I calculated the maximum shift of a host atom, outward shift of the neighbours and density of states near the Fermi level of 9 point defects in crystals that contain silicon with LDA, running GPAW 26.7.0, and set out the values in the table below.

| crystal | crystal structure | defect | max. shift of a host atom (Å) | mean outward shift of neighbours (Å) | DOS within 0.4 eV of the Fermi level (states/eV per atom) |
|---|---|---|---|---|---|
| SiGe10Sn | Pm | Ge vacancy (site 10 of 10), cell of 23 atoms | 2.0 | -0.5 | 0.2 |
| NbSiC2 | P6_3mc | C vacancy (next to 1 Nb and 3 Si), cell of 31 atoms | 0.3 | -0.1 | 0.5 |
| Si2Ge3C | P3m1 | C-on-Si antisite (site 1 of 2), cell of 24 atoms | 0.3 | -0.3 | 0.1 |
| CrCo2Si | Heusler | Co vacancy, cell of 31 atoms | 0.2 | -0.1 | 0.8 |
| NbW2MoSi8 | P2/m | Si vacancy (next to 2 Mo, 5 Si and 3 W), cell of 23 atoms | 0.1 | 0.0 | 0.4 |
| Y2Ti2SiGe | P4mm | Ti vacancy, cell of 23 atoms | 0.1 | 0.0 | 1.2 |
| Ta2Si | I4/mcm | Si vacancy, cell of 23 atoms | 0.1 | -0.1 | 0.7 |
| WMoSi3Ge | P4mm | Si-on-Ge antisite, cell of 24 atoms | 0.0 | 0.0 | 0.1 |
| CoSi2 | fluorite | Co-on-Si antisite, cell of 24 atoms | 0.0 | 0.0 | 0.4 |

Between outward shift of the neighbours and density of states near the Fermi level the table shows no evident connection.